### Table of volume per atom and density for crystals of space group Cmcm

For 6 crystals of space group Cmcm, the table gives volume per atom and density as calculated with RPBE in GPAW 26.7.0. The mean atomic mass follows directly from each formula.

```
crystal	volume per atom (Å³)	density (g/cm³)	mean atomic mass (u)
YSi	22.10	4.4	58.5
CuAgAu2Sn2	20.62	10.8	133.8
LiNbO3	14.87	3.3	29.6
YRe2SiB	16.42	10.1	100.0
Si	22.46	2.1	28.1
YRe2SiC	15.89	10.5	100.3
```

The highest density in the table belongs to CuAgAu2Sn2, 10.8 g/cm³, the lowest to Si, 2.1 g/cm³. The order by mean atomic mass repeats the order by density exactly.